With PET-OMat-S in UPET, the volume per atom and density were calculated for 15 crystals of four elements, and the table collects the results. The mean atomic mass is not a result of the calculations but follows from the formula.

```
crystal      structure  volume per atom (Å³)  mean atomic mass (u)  density (g/cm³)
Ti2TaNb3N6          Cm                 10.62                 53.29            8.335
Co2PdPtSi4          Pm                 13.48                 66.46            8.188
HfTi2CN2          I4mm                 10.63                 52.37            8.183
LaAl2PbO6          R32                 11.15                 49.61            7.386
V2Co4SiGe3        Amm2                 13.44                 58.36            7.208
LaCeFe2Si2        P4mm                 19.23                 74.48            6.433
TiNbSiGe          Pmmm                 16.16                 60.37            6.205
Si3Ge3Pb2C2        R3m                 20.31                 74.06            6.055
BaCaSn2O6        Fm-3m                 14.10                 51.08            6.018
Sr2MnTeO6         I4/m                 13.50                 45.38            5.582
YAlIn2N4          P3m1                 15.29                 50.19            5.451
MgCd2Sn2S5        Imm2                 21.98                 64.68            4.886
TiNbVO6             Cm                 12.05                 31.97            4.406
Al2InAs2P         P3m1                 24.45                 58.27            3.958
Mg2ZrTiS6           R3                 20.37                 38.01            3.099
```

- The volume per atom of Al2InAs2P, 24.45 Å³, is the largest in the table, and that of Ti2TaNb3N6, 10.62 Å³, is the smallest.
- Crystals with a larger volume per atom tend to have a lower density.
- A counterexample is LaCeFe2Si2, whose volume per atom of 19.23 Å³ is larger than the 12.05 Å³ of TiNbVO6, while its density, 6.433 g/cm³, is higher than the 4.406 g/cm³ found for TiNbVO6.
- LaCeFe2Si2 owes its greater density over TiNbVO6 to the mass of its atoms: 74.48 u on average, compared with 31.97 u. Since density is mass per atom over volume per atom, this outweighs its larger volume per atom.
- Si3Ge3Pb2C2 and Mg2ZrTiS6 have nearly the same volume per atom, 20.31 Å³ and 20.37 Å³, but clearly different values of density, 6.055 g/cm³ and 3.099 g/cm³.